Here are 12 films with (010) faces with their mean nearest-neighbour distance and surface energy. The values come from PET-MAD-S 1.6 calculations run in UPET 0.3.1.

```
crystal	crystal structure	film	mean nearest-neighbour distance (Å)	surface energy (J/m²)
Nb2O5(010)	Pmmn	6.4 Å	1.86	0.793
Al2PN(010)	Cm	5.2 Å	1.95	1.209
Mo2C(010)	Pbcn	9.0 Å	2.07	3.100
TiSi(010)	Pnma	9.1 Å	2.46	2.036
TaNbP2(010)	Imm2	8.4 Å	2.47	2.813
TiSiGe(010)	P2_1/c	9.8 Å	2.48	1.783
FeTe2(010)	Pnnm	12.3 Å	2.50	0.824
Ga(010)	Cmce	3.8 Å	2.57	0.702
PbCl2(010)	Pnma	9.0 Å	2.76	0.164
Cd2Pb3Se5(010)	C2/m	6.0 Å	2.76	0.164
AuPtSn8(010)	C222	5.9 Å	2.78	0.340
CsPbBr3(010)	Pnma	7.0 Å	2.99	0.203
```

As a rule, though with exceptions, the mean nearest-neighbour distance is smaller where the surface energy is higher. Compare TaNbP2(010) and Nb2O5(010): TaNbP2(010) has a surface energy of 2.813 J/m² and Nb2O5(010) one of 0.793 J/m², so TaNbP2(010) has the higher surface energy. Its mean nearest-neighbour distance is larger, though: 2.47 Å for TaNbP2(010), 1.86 Å for Nb2O5(010). TiSi(010) and Al2PN(010) are another exception: TiSi(010) has the higher surface energy (2.036 J/m² against 1.209 J/m²), yet its mean nearest-neighbour distance is larger (2.46 Å against 1.95 Å).